## Crystals of space group P4/mmm that contain oxygen: computed band gaps

The table lists band gaps for 9 crystals of space group P4/mmm that contain oxygen, calculated at the r2SCAN level with VASP 6.6.1. All crystal structures are those relaxed with PBE before the present runs. Values of mean atomic mass come from the chemical formula rather than from the calculations.

```
crystal     mean atomic mass (u)  band gap (eV)
BaCaTi2O6                     37            2.2
Ca2ZrSnO6                     39            3.3
Ca2TaVO6                      41            0.0
HfTi2Ge3O9                    42            1.3
La2ScTiO6                     47            0.0
Ba2NbFeO6                     52            0.0
Sr2ZrPbO6                     57            0.9
TaNbAg2O6                     59            2.0
BaSrHf2O6                     68            4.2
```

The band gap and the mean atomic mass show no clear relation in this table.